PBE calculations in the unnamed plane-wave code gave the change in volume per atom and substitution energy listed here for 9 point defects in crystals that contain zirconium.

| crystal | crystal structure | defect | change in volume (%) | substitution energy (eV) |
|---|---|---|---|---|
| Zr3Hf3N4O6 | Cm | Si-doped, cell of 32 atoms | 0.6 | 6.02 |
| ZrSi2 | Cmcm | Ga-doped, +1.2% biaxial strain in the (001) plane, cell of 30 atoms | 0.2 | -0.04 |
| Zr4Hf3N7 | C2/m | O-doped, cell of 28 atoms | 0.1 | -1.38 |
| Zr2Hf2N3 | R3m | O-doped, −0.8% biaxial strain in the (0001) plane, cell of 28 atoms | 0.1 | -1.50 |
| ZrHf3C4 | Pmmm | Sc-doped, cell of 32 atoms | -0.2 | 0.88 |
| Zr4HfC2N3 | Cm | O-doped, cell of 30 atoms | -0.3 | -2.99 |
| ZrGeTe | P4/nmm | Br-doped, cell of 24 atoms | -0.3 | -0.04 |
| ZrHf3O8 | Amm2 | Nb-doped, cell of 24 atoms | -0.6 | 3.36 |
| Zr4Co7Ge6 | Im-3m | Ti-doped, cell of 34 atoms | -1.0 | 0.52 |

The highest substitution energy was found for Si-doped Zr3Hf3N4O6, at 6.02 eV. The lowest substitution energy was that of O-doped Zr4HfC2N3, at -2.99 eV. The data gave no sign of a clear link between substitution energy and change in volume per atom. Defect energies are for neutral defects, with atoms taken from or given to the pure elements.